Maximum atomic spin moments of crystals of two elements: calculated values

For 11 crystals of two elements, the maximum atomic spin moments were calculated with PBE, using CP2K 2026.2. The results are collected in the following table. The atomic positions and cells had been relaxed with PBEsol before the present calculations were made. The mean atomic mass was derived from the formula of each crystal rather than from the calculations.

```
crystal  structure  max. spin moment of an atom (μB)  mean atomic mass (u)
MnNi     CsCl type                             3.628                  56.8
MnNi        P4/mmm                             3.091                  56.8
Cr2O3         R-3c                             2.813                  30.4
Fe2Ni         C2/m                             2.598                  56.8
AlFe         P2_13                             2.071                  41.4
CoPd       WC type                             1.984                  82.7
CoCu          R-3m                             1.684                  61.2
AlCo        P4/nmm                             1.206                  43.0
CoOs       WC type                             0.903                 124.6
TaMn2     P6_3/mmc                             0.762                  96.9
CoIr          P3m1                             0.000                 125.6
```

Where the maximum atomic spin moment was larger, the mean atomic mass was mostly lower. This did not hold for MnNi (CsCl type) and AlFe. The maximum atomic spin moment of MnNi (CsCl type) was larger (3.628 μB against 2.071 μB), while its mean atomic mass was higher (56.8 u against 41.4 u). A further exception was MnNi (P4/mmm). Its maximum atomic spin moment (3.091 μB) was larger than that of AlCo (1.206 μB), yet its mean atomic mass (56.8 u) was higher than the 43.0 u found for AlCo. The mean maximum atomic spin moment was 3.106 μB for the 3 crystals that contain nickel and 1.428 μB for the others. The values of the maximum atomic spin moment spanned the range between CoIr, with 0.000 μB, and MnNi (CsCl type), with 3.628 μB.